The table below gives the formation energy, transverse speed of sound and bulk modulus of 7 crystals of three elements. All values were obtained from PBE+D3(BJ) calculations carried out in the unnamed plane-wave code.

```json
[
  {"crystal": "Au2ICl", "structure": "Amm2", "formation energy (eV/atom)": -0.14, "transverse speed of sound (km/s)": 1.0, "bulk modulus (GPa)": 24},
  {"crystal": "Au2IF", "structure": "Amm2", "formation energy (eV/atom)": -0.33, "transverse speed of sound (km/s)": 0.8, "bulk modulus (GPa)": 40},
  {"crystal": "Au2BrF", "structure": "I4_1md", "formation energy (eV/atom)": -0.33, "transverse speed of sound (km/s)": 0.8, "bulk modulus (GPa)": 24},
  {"crystal": "Cd2AsCl", "structure": "R3m", "formation energy (eV/atom)": -0.34, "transverse speed of sound (km/s)": 1.2, "bulk modulus (GPa)": 30},
  {"crystal": "Cd2PCl", "structure": "R3m", "formation energy (eV/atom)": -0.35, "transverse speed of sound (km/s)": 1.3, "bulk modulus (GPa)": 33},
  {"crystal": "CsRb5O6", "structure": "Imm2", "formation energy (eV/atom)": -1.09, "transverse speed of sound (km/s)": 1.6, "bulk modulus (GPa)": 27},
  {"crystal": "SiPbO3", "structure": "Cmcm", "formation energy (eV/atom)": -1.86, "transverse speed of sound (km/s)": 3.0, "bulk modulus (GPa)": 130}
]
```

Averaged over the 3 crystals that contain gold, the transverse speed of sound is 0.9 km/s. For the other crystals the mean is 1.8 km/s. A higher transverse speed of sound is, on the whole, accompanied by a lower formation energy. This tendency is not without exceptions. Au2ICl has a higher transverse speed of sound than Au2IF (1.0 km/s against 0.8 km/s), yet its formation energy is higher (-0.14 eV/atom against -0.33 eV/atom).